Computed volume per atom, minimum direct gap and density for crystals that contain bismuth

The table below lists the volume per atom, minimum direct gap and density of 11 crystals that contain bismuth, as calculated with LAK in VASP. The mean atomic mass did not come from the calculations. It was obtained directly from the formula of each crystal.

<table>
<tr><th>crystal</th><th>volume per atom (Å³)</th><th>minimum direct gap (eV)</th><th>density (g/cm³)</th><th>mean atomic mass (u)</th></tr>
<tr><td>RbMnBi (P4/nmm)</td><td>35.70</td><td>0.58</td><td>5.42</td><td>116</td></tr>
<tr><td>TaRuBi (half-Heusler)</td><td>21.36</td><td>0.97</td><td>12.72</td><td>164</td></tr>
<tr><td>CsBiF4 (R-3m)</td><td>19.90</td><td>5.25</td><td>5.81</td><td>70</td></tr>
<tr><td>Bi2SeO2 (I4/mmm)</td><td>19.55</td><td>1.74</td><td>8.98</td><td>106</td></tr>
<tr><td>AgBiO2 (R-3m)</td><td>19.07</td><td>2.44</td><td>7.59</td><td>87</td></tr>
<tr><td>La2ScBiO6 (Fm-3m)</td><td>15.83</td><td>0.68</td><td>6.58</td><td>63</td></tr>
<tr><td>AgBiF4 (Pmn2_1)</td><td>14.67</td><td>2.67</td><td>7.41</td><td>65</td></tr>
<tr><td>CuBiF4 (R-3m)</td><td>14.42</td><td>1.01</td><td>6.69</td><td>58</td></tr>
<tr><td>ScBiO3 (R3c)</td><td>14.24</td><td>3.79</td><td>7.04</td><td>60</td></tr>
<tr><td>ScBiO3 (P3m1)</td><td>13.76</td><td>2.07</td><td>7.29</td><td>60</td></tr>
<tr><td>AlBiO3 (cubic perovskite)</td><td>10.82</td><td>2.66</td><td>8.72</td><td>57</td></tr>
</table>

No crystal in the table exceeded RbMnBi in volume per atom (35.70 Å³), and none fell below AlBiO3 (10.82 Å³). Crystals with a higher mean atomic mass tended to have a larger volume per atom as well. Compared with CuBiF4, ScBiO3 (P3m1) had a higher mean atomic mass, 60 u against 58 u, and yet a smaller volume per atom, 13.76 Å³ against 14.42 Å³, contrary to the tendency.